## Band gaps of crystals that contain sulfur

Calculated values of the band gaps for 8 crystals that contain sulfur are summarized below. The calculations used LDA as implemented in ABINIT. The crystal structures had been relaxed with r2SCAN+D3(BJ) before these calculations. Only the mean atomic mass is not a computed quantity here, as it is determined by the formula.

```
crystal     structure  mean atomic mass (u)  band gap (eV)
WMoS6            P4cc                  59.0            0.9
TiSn3Se4S4      P-3m1                  70.7            0.2
MoS3           P4/ncc                  48.0            0.8
TaSnS4          P-6m2                  71.3            0.0
TaWS4           P-6m2                  82.2            0.0
HfSn2S6         P-3m1                  67.6            1.0
TaS2             R-3m                  81.7            0.0
SnS2           P6_3mc                  60.9            1.1
```

Taking only the 3 crystals that contain tantalum, the mean band gap comes to 0.0 eV. Over all other entries it is 0.8 eV. Crystals with a larger band gap tend to have a lower mean atomic mass, although the trend is not strict. An example that departs from the trend is HfSn2S6. Its band gap of 1.0 eV lies above the 0.8 eV of MoS3, yet its mean atomic mass is higher: 67.6 u against 48.0 u.